### Densities of states near the Fermi level computed for crystals of space group Immm

The table lists densities of states near the Fermi level for 7 crystals of space group Immm, calculated with r2SCAN in GPAW. Atomic positions and cell parameters were taken from a preceding PBEsol relaxation. The mean atomic mass follows from the chemical formula and is therefore not an output of the calculations.

```
crystal      mean atomic mass (u)  DOS within 0.2 eV of the Fermi level (states/eV per atom)
Ba2Hf2SiCl5                    84                                                       0.26
Ba3Al2Si2                      75                                                       0.43
NbVSi2                         50                                                       0.57
NiRu2Si6                       48                                                       0.31
Ti2NiSi6                       36                                                       0.51
Sc3CoC4                        30                                                       0.33
Al3Si2                         27                                                       0.39
```

The highest density of states near the Fermi level in the table belongs to NbVSi2 (0.57 states/eV per atom), the lowest to Ba2Hf2SiCl5 (0.26 states/eV per atom). In this set of crystals, mean atomic mass shows no clear dependence on density of states near the Fermi level.